## Work function and density of states near the Fermi level of films with (11-20) faces from calculation

Below are the calculated work function and density of states near the Fermi level of 12 films with (11-20) faces. All values come from rev-vdW-DF2 calculations in VASP. The geometries were taken from an earlier relaxation with PBEsol.

| crystal | crystal structure | film | work function (eV) | DOS within 0.2 eV of the Fermi level (states/eV per atom) |
|---|---|---|---|---|
| Y(11-20) | hcp | 3.6 Å | 2.978 | 3.314 |
| Th3In4Hg2(11-20) | – | 7 Å, In at the surface | 4.156 | 1.064 |
| ThHg2(11-20) | – | 7 Å, Hg at the surface | 4.318 | 1.000 |
| NbN(11-20) | WC type | 7.3 Å | 4.334 | 0.551 |
| FeCo2(11-20) | P-6m2 | 7.3 Å | 4.497 | 0.977 |
| WN(11-20) | WC type | 7.1 Å | 4.786 | 0.629 |
| MoP(11-20) | WC type | 9.6 Å | 4.791 | 0.905 |
| Nb2Mo5B14(11-20) | – | 11 Å, Nb at the surface | 5.018 | 0.440 |
| CoNiSi4(11-20) | R-3m | 9.4 Å | 5.158 | 0.392 |
| CoPtSi4(11-20) | R-3m | 7.7 Å | 5.217 | 0.416 |
| W2Mo5B14(11-20) | – | 11 Å, W at the surface | 5.468 | 0.480 |
| MoB2(11-20) | – | 11 Å, Mo at the surface | 5.470 | 0.508 |

The work function and the density of states near the Fermi level tend to run in opposite directions: a larger work function usually comes with a lower density of states near the Fermi level. MoB2(11-20) and CoNiSi4(11-20) run against this tendency. The work function is 5.470 eV for MoB2(11-20) and 5.158 eV for CoNiSi4(11-20), but the density of states near the Fermi level of MoB2(11-20), 0.508 states/eV per atom, is higher than that of CoNiSi4(11-20), 0.392 states/eV per atom.